Listed below are the elastic constant C13, Young's modulus, bulk modulus and Poisson's ratio of 13 crystals of space group R3m, as calculated using PET-MAD-S 1.6 and the UPET code.

| crystal | C13 (GPa) | Young's modulus (GPa) | bulk modulus (GPa) | Poisson's ratio |
|---|---|---|---|---|
| CsRbSI3Br3 | 5.54 | 15 | 10.94 | 0.28 |
| Cs3RbLi2In2I12 | 5.68 | 17 | 13.19 | 0.29 |
| GaInSe2 | 9.46 | 40 | 28.06 | 0.26 |
| AlIn3Sb2As2 | 29.42 | 63 | 50.62 | 0.29 |
| GaAuAsP | 61.00 | 70 | 76.47 | 0.35 |
| Al7Sb2As4P | 32.72 | 91 | 63.31 | 0.26 |
| Al3In4P7 | 37.26 | 93 | 70.73 | 0.28 |
| Al3Ga2As5 | 32.07 | 100 | 66.81 | 0.25 |
| Be4CdSe2S3 | 41.07 | 108 | 76.25 | 0.26 |
| Ga2AsP | 31.43 | 110 | 69.66 | 0.24 |
| CdSnN2 | 73.91 | 111 | 116.51 | 0.34 |
| NbWC | 192.98 | 221 | 258.17 | 0.36 |
| NbMoSiC | 189.20 | 227 | 220.08 | 0.33 |

Of all entries, NbWC shows the highest elastic constant C13, 192.98 GPa, and CsRbSI3Br3 the lowest, 5.54 GPa. In general, a higher elastic constant C13 is accompanied by a higher bulk modulus. Not all crystals follow this pattern. The elastic constant C13 is higher for Al7Sb2As4P (32.72 GPa) than for Ga2AsP (31.43 GPa), whereas the bulk modulus of Al7Sb2As4P (63.31 GPa) is lower than that of Ga2AsP (69.66 GPa).